This table contains the band gap, effective hole mass, mean nearest-neighbour distance and effective electron mass of 7 sheets that contain hafnium. All values were obtained from calculations with optB88-vdW in CP2K 2026.2.

```
crystal            form  band gap (eV)  hole mass (mₑ)  mean nearest-neighbour distance (Å)  electron mass (mₑ)
HfSeS          2 layers            0.7            0.20                                 2.59               0.335
HfSe2          2 layers            0.7            0.19                                 2.68               0.338
Hf3Se5S    single layer            0.8            0.20                                 2.62               0.362
HfNCl      single layer            2.3            0.42                                 2.27               0.368
HfPtSe2S2  single layer            0.6            0.33                                 2.49               0.415
Hf2SnS6    single layer            1.1            0.43                                 2.53               0.545
HfO2       single layer            5.1            1.61                                 2.09               1.611
```

In most cases, a larger effective hole mass is accompanied by a larger effective electron mass. The tendency does not hold for HfSeS and HfSe2. The effective hole mass is 0.20 mₑ for HfSeS and 0.19 mₑ for HfSe2, but the effective electron mass of HfSeS, 0.335 mₑ, is smaller than the 0.338 mₑ of HfSe2. The effective electron mass ranges from 0.335 mₑ for HfSeS to 1.611 mₑ for HfO2. Separating the 4 crystals that contain selenium from the remainder gives mean values of the effective electron mass of 0.362 mₑ and 0.841 mₑ, respectively.